Table: ionisation energy, electron affinity and minimum direct gap of films with (11-20) faces

For 12 films with (11-20) faces, we calculated the ionisation energy, electron affinity and minimum direct gap with r2SCAN+D4, using VASP. The results are collected in the following table. All calculations start from structures relaxed beforehand with r2SCAN.

```
crystal          crystal structure             film  ionisation energy (eV)  electron affinity (eV)  minimum direct gap (eV)
Hg2TeS(11-20)                  R3m            8.8 Å                   5.394                    4.40                     0.99
SrZn2N2(11-20)               P-3m1            7.1 Å                   3.441                    2.81                     0.63
MgTe(11-20)               wurtzite           13.8 Å                   6.157                    2.88                     3.28
MgCdS2(11-20)                  R3m            8.1 Å                   6.538                    3.64                     2.90
Ga2AsN(11-20)                 P3m1            7.1 Å                   5.180                    4.30                     0.88
SbAs(11-20)                    R3m            6.1 Å                   5.070                    4.53                     0.96
MgS2(11-20)                   R-3m            5.9 Å                   5.000                    3.56                     1.74
BaMgC2O6(11-20)               R-3m           10.1 Å                   6.877                    2.43                     4.50
GaInP2(11-20)                 P3m1            8.0 Å                   5.646                    3.68                     2.13
SiC(11-20)                wurtzite  9.2 Å, H-capped                   5.258                    2.01                     3.25
GaAs(11-20)               wurtzite           10.2 Å                   5.354                    3.79                     1.66
Cs2O(11-20)                   R-3m            4.1 Å                   1.945                    0.90                     1.04
```

On the whole, a higher ionisation energy tends to come with a larger minimum direct gap. Hg2TeS(11-20) and MgS2(11-20) go against this tendency. With an ionisation energy of 5.394 eV, Hg2TeS(11-20) is above MgS2(11-20) (5.000 eV), while the minimum direct gap of Hg2TeS(11-20), 0.99 eV, is smaller than that of MgS2(11-20), 1.74 eV. Among the entries, 4 crystals contain magnesium. Their minimum direct gap averages 3.10 eV, and that of the other crystals 1.44 eV.